Runs in VASP with TPSS gave the density, maximum zone-centre phonon frequency without LO shift and volume per atom of the 9 crystals of two elements listed in the table. Mean atomic mass was not a result of the runs. It was worked out from each formula.

| crystal | structure | mean atomic mass (u) | density (g/cm³) | max. phonon at Γ, no LO shift (cm⁻¹) | volume per atom (Å³) |
|---|---|---|---|---|---|
| Mg2Si | antifluorite | 25.56 | 2.0 | 275 | 21.39 |
| TiO2 | P4_2/mnm | 26.62 | 4.2 | 794 | 10.61 |
| CrSi2 | P6_422 | 36.06 | 5.2 | 488 | 11.59 |
| GeO2 | rutile | 34.88 | 5.9 | 820 | 9.75 |
| GaN | wurtzite | 41.87 | 6.0 | 675 | 11.61 |
| Al2Ru | I4/mmm | 51.68 | 6.2 | 445 | 13.83 |
| CeS | rock salt | 86.09 | 6.3 | 288 | 22.70 |
| ScAg | CsCl type | 76.41 | 6.4 | 171 | 19.82 |
| InN | wurtzite | 64.41 | 6.7 | 553 | 16.00 |

In most cases, a crystal with a higher mean atomic mass also showed a higher density. One case ran the other way: CeS, with the higher mean atomic mass (86.09 u against 64.41 u for InN), had a density of 6.3 g/cm³, lower than the 6.7 g/cm³ of InN. Although the atoms of CeS were heavier on average, it was the less dense of the two. Its volume per atom was 22.70 Å³, compared with 16.00 Å³ for InN, and density is mean atomic mass divided by volume per atom. That explained it fully. The highest density in the table was found for InN, at 6.7 g/cm³. The lowest density was that of Mg2Si, at 2.0 g/cm³.